**Minimum direct gap and ionisation energy in a set of films that contain hafnium**

This table collects calculated minimum direct gap and ionisation energy for 10 films that contain hafnium, obtained with PBE0@PBE in GPAW. The crystal structures had been relaxed with PBE before these calculations.

| crystal | crystal structure | film | minimum direct gap (eV) | ionisation energy (eV) |
|---|---|---|---|---|
| HfGeO4(001) | I4_1/a | 7.9 Å | 6.30 | 9.195 |
| ZrHfO4(100) | P2_1 | 15.3 Å | 6.09 | 8.810 |
| HfO2(100) | P4_2/nmc | 7.2 Å | 6.40 | 7.564 |
| HfSiO4(110) | F-43m | 8.7 Å | 3.25 | 7.537 |
| MgHf2O5(001) | Cmcm | 15.7 Å | 6.19 | 7.105 |
| HfSnS4(110) | I4_1/a | 4.4 Å | 2.96 | 6.966 |
| Sr2HfO4(010) | Pbam | 10.3 Å | 5.06 | 6.000 |
| HfGeTe4(110) | Cmc2_1 | 11.5 Å | 1.68 | 5.436 |
| HfAlN2F(11-20) | P-6m2 | 8.3 Å | 2.37 | 5.064 |
| Li2HfN2(10-11) | P-3m1 | 7.5 Å | 2.88 | 4.466 |

The minimum direct gap and the ionisation energy tend to rise together: a larger minimum direct gap usually goes with a higher ionisation energy. Li2HfN2(10-11) and HfGeTe4(110) break the pattern. The minimum direct gap is 2.88 eV for Li2HfN2(10-11) and 1.68 eV for HfGeTe4(110), yet the ionisation energy of Li2HfN2(10-11), 4.466 eV, is lower than the 5.436 eV of HfGeTe4(110). Among these crystals, the minimum direct gap is largest for HfO2(100) (6.40 eV) and smallest for HfGeTe4(110) (1.68 eV). Taking the 6 crystals that contain oxygen separately, their mean minimum direct gap is 5.55 eV, compared with 2.47 eV for the remaining crystals. With a minimum direct gap of 6.30 eV, HfGeO4(001) is very close to MgHf2O5(001) (6.19 eV), but its ionisation energy of 9.195 eV differs clearly from the 7.105 eV of MgHf2O5(001).